**A table of maximum gap near the Fermi level, distance to the site's neighbours and change in volume per atom for germanium-doped crystals**

Using VASP at the PBEsol level, the maximum gap near the Fermi level, distance to the site's neighbours and change in volume per atom were worked out for 12 germanium-doped crystals, as the table shows.

\begin{tabular}{lrrrrr}
\hline
crystal & crystal structure & defect & max. gap near the Fermi level (eV) & mean distance to neighbours (Å) & change in volume (\%) \\
\hline
YScAl4N6 & Cm & Ge-doped, cell of 36 atoms & 1.076 & 2.390 & 4.00 \\
AlBPN & P3m1 & Ge-doped, cell of 36 atoms & 0.695 & 1.970 & 0.60 \\
Os2Si3 & Pbcn & Ge-doped, cell of 40 atoms & 0.849 & 2.665 & 0.38 \\
Al2GaN3 & Cm & Ge-doped, cell of 36 atoms & 3.045 & 1.937 & 1.08 \\
MgZnAl4O8 & F-43m & Ge-doped, cell of 28 atoms & 2.978 & 2.057 & 2.82 \\
CdTe & zinc blende & Ge-doped, cell of 32 atoms & 0.645 & 2.869 & 0.71 \\
Si & P6\_3/mmc & Ge-doped, −1.5\% biaxial strain in the (0001) plane, cell of 36 atoms & 0.291 & 2.368 & 0.13 \\
Al4As3P & Amm2 & Ge-doped, cell of 32 atoms & 0.972 & 2.466 & 1.00 \\
La2SiO5 & P2\_1/c & Ge-doped, cell of 32 atoms & 4.443 & 1.758 & 0.94 \\
Al5AsP4 & I-4m2 & Ge-doped, cell of 30 atoms & 1.099 & 2.441 & 1.07 \\
Al2GaSb3 & I-4m2 & Ge-doped, cell of 30 atoms & 0.626 & 2.469 & -1.52 \\
AgSbO3 & Fd-3m & Ge-doped, cell of 40 atoms & 0.296 & 1.897 & -2.24 \\
\hline
\end{tabular}

The largest maximum gap near the Fermi level belonged to Ge-doped La2SiO5 (4.443 eV), the smallest to Ge-doped Si (0.291 eV). Broadly, the crystals with the larger maximum gaps near the Fermi level were also those with the larger changes in volume per atom. One exception was Ge-doped La2SiO5 compared with Ge-doped YScAl4N6. Its maximum gap near the Fermi level was larger, at 4.443 eV versus 1.076 eV, but its change in volume per atom, at 0.94 %, was smaller than the 4.00 % of Ge-doped YScAl4N6. The 3 crystals that contain oxygen had a mean maximum gap near the Fermi level of 2.572 eV, the rest one of 1.033 eV.